Calculated volume per atom and density of states near the Fermi level of crystals that contain carbon

Calculations with SCAN in GPAW give the volume per atom and density of states near the Fermi level for the 9 crystals that contain carbon in the table below.

| crystal | structure | volume per atom (Å³) | DOS within 0.2 eV of the Fermi level (states/eV per atom) |
|---|---|---|---|
| YMg2SbC | P4/mmm | 19.4 | 0.1 |
| TaC | zinc blende | 13.8 | 0.3 |
| ZrC | rock salt | 13.0 | 0.1 |
| ZnNi3C | Pm-3m | 10.3 | 0.8 |
| VC | rock salt | 8.9 | 0.5 |
| MoC | WC type | 10.3 | 0.2 |
| TaNbC2 | P-6m2 | 11.0 | 0.4 |
| Si3C | P-4m2 | 14.7 | 0.1 |
| YMg2AsC | P4mm | 18.6 | 0.1 |

Of all the crystals in the table, YMg2SbC has the largest volume per atom, 19.4 Å³, and VC the smallest, 8.9 Å³. In most of the table, the volume per atom falls as the density of states near the Fermi level rises, so that a higher density of states near the Fermi level tends to come with a smaller volume per atom. TaNbC2 and MoC go against this. Although TaNbC2 has the higher density of states near the Fermi level of the two (0.4 states/eV per atom and 0.2 states/eV per atom), its volume per atom of 11.0 Å³ is larger than the 10.3 Å³ of MoC.